This table records the maximum atomic spin moments calculated for 16 crystals of four elements. VASP was used with PBE+rVV10L throughout. The geometries used here came from an earlier relaxation with PBEsol. The column of mean atomic mass was derived from the formulas alone.

| crystal | max. spin moment of an atom (μB) | mean atomic mass (u) |
|---|---|---|
| In2Co3Pd3Bi2 (Pmm2) | 1.319 | 114.37 |
| In2Co3Pd3Sb2 (Pmm2) | 1.164 | 96.92 |
| MnHgSeS (R3m) | 2.618 | 91.64 |
| TiNbCo8W2 (R3m) | 0.466 | 81.66 |
| TiTa2NbCo8 (R3m) | 0.201 | 81.18 |
| MnCdSeS (R3m) | 4.198 | 69.59 |
| HfTi2PbO6 (P4/mmm) | 0.222 | 57.74 |
| MnCoSeS (R3m) | 3.587 | 56.23 |
| TiNbAl2Co8 (R3m) | 1.029 | 55.52 |
| ZrTi2PbO6 (P4/mmm) | 0.678 | 49.02 |
| FeCu2GeS4 (I-42m) | 2.991 | 47.98 |
| Sr2ZrRuO6 (P4/mmm) | 1.339 | 46.35 |
| CrMoCN (P3m1) | 1.016 | 43.49 |
| TiCo2SnO6 (R3) | 2.554 | 38.04 |
| HfTiV2O8 (Cm) | 1.038 | 38.02 |
| Ti2NbVO8 (Immm) | 1.495 | 30.63 |

Of the crystals in the table, MnCdSeS had the largest maximum atomic spin moment, at 4.198 μB, and TiTa2NbCo8 the smallest, at 0.201 μB. In this set of crystals, the mean atomic mass gave no clear indication of the maximum atomic spin moment. Of the crystals in the table, 4 contain sulfur. Their maximum atomic spin moment averaged 3.349 μB, whereas the others averaged 1.043 μB.